## Point defects in crystals that contain gallium, calculated defect formation energy and outward shift of the neighbours

Listed are 11 point defects in crystals that contain gallium with their defect formation energy and outward shift of the neighbours, as calculated with PBE in VASP 6.6.1.

<table>
<tr><th>crystal</th><th>crystal structure</th><th>defect</th><th>defect formation energy (eV)</th><th>mean outward shift of neighbours (Å)</th></tr>
<tr><td>AlGa5As5P</td><td>Pm</td><td>As vacancy (site 5 of 5), cell of 23 atoms</td><td>2.992</td><td>−0.1</td></tr>
<tr><td>GaAlAs2</td><td>R3m</td><td>Ga vacancy, cell of 27 atoms</td><td>3.514</td><td>−0.2</td></tr>
<tr><td>Ga2SiO5</td><td>Pnma</td><td>Ga vacancy (6-fold site), cell of 31 atoms</td><td>9.778</td><td>0.2</td></tr>
<tr><td>AlGaIn2As4</td><td>Pmm2</td><td>In-on-Al antisite, cell of 32 atoms</td><td>0.485</td><td>0.2</td></tr>
<tr><td>Al4GaN5</td><td>C2/m</td><td>Al vacancy (site 2 of 2), cell of 29 atoms</td><td>6.945</td><td>0.1</td></tr>
<tr><td>Ga2SbAs</td><td>R3m</td><td>As-on-Ga antisite (next to 1 As and 3 Sb), cell of 28 atoms</td><td>1.488</td><td>0.1</td></tr>
<tr><td>AlGaInSb3</td><td>P3m1</td><td>In-on-Al antisite, cell of 24 atoms</td><td>0.097</td><td>0.1</td></tr>
<tr><td>Ga3InP4</td><td>R3m</td><td>P vacancy (site 1 of 4), cell of 31 atoms</td><td>2.976</td><td>−0.1</td></tr>
<tr><td>Al3Ga3P5N</td><td>Cm</td><td>Al-on-Ga antisite (next to 2 N and 2 P), cell of 36 atoms</td><td>−0.916</td><td>−0.1</td></tr>
<tr><td>Al3GaAs2P2</td><td>Pm</td><td>As-on-P antisite (next to 3 Al and 1 Ga), cell of 32 atoms</td><td>0.263</td><td>0.1</td></tr>
<tr><td>Ga4AsP3</td><td>P-43m</td><td>Ga vacancy, cell of 31 atoms</td><td>3.999</td><td>−0.1</td></tr>
</table>

In this set, the outward shift of the neighbours does not follow the defect formation energy in any clear way. The defect formation energy ranges from −0.916 eV for the Al-on-Ga antisite in Al3Ga3P5N to 9.778 eV for the Ga vacancy in Ga2SiO5.

The defects are neutral, and their energies are for atoms exchanged with the pure elements.